## Calculated band gap on the k-point mesh and volume per atom of crystals of space group Cmce that contain oxygen

VASP 6.6.1 was used with PBE+U to calculate the band gap on the k-point mesh and volume per atom of the 13 crystals of space group Cmce that contain oxygen tabulated below. Gaps under 0.1 eV are given as zero. Mean atomic masses are included for reference and are derived from the formulae, not from the calculations.

```
crystal	mean atomic mass (u)	gap on the k-point mesh (eV)	volume per atom (Å³)
Cr2Pb4O7	80	1.3	16.2
Cr2Co3O8	31	0.0	11.0
Sr4Co2O7	45	0.9	14.3
Ho2MnO4	64	1.5	13.7
RbBaMnO3	54	0.2	19.2
Sr2Lu2MnO6	61	0.0	15.7
Ti2Mn2ZnO8	31	0.6	11.8
Ba4Co2O7	60	1.7	16.7
Mn2Co3O8	32	0.0	10.3
CsRbCrO3	53	2.0	21.5
RbBaVO3	54	1.6	19.5
Mg2V2CrO8	25	0.8	11.7
Ca4Co2O7	30	1.1	12.9
```

As a rule, though not without exception, a larger band gap on the k-point mesh is accompanied by a larger volume per atom in this set. One counter-example is Ho2MnO4, whose band gap on the k-point mesh of 1.5 eV is larger than the 0.2 eV of RbBaMnO3. Even so, its volume per atom is smaller, at 13.7 Å³ compared with 19.2 Å³. A further case is Mg2V2CrO8, whose band gap on the k-point mesh (0.8 eV) is larger than that of Sr2Lu2MnO6 (0.0 eV) but whose volume per atom (11.7 Å³) is smaller than that of Sr2Lu2MnO6 (15.7 Å³). The series Ca4Co2O7 1.1 eV, Sr4Co2O7 0.9 eV, Ba4Co2O7 1.7 eV replaces one element by the next member of its group each time, yet the band gap on the k-point mesh shows no steady trend.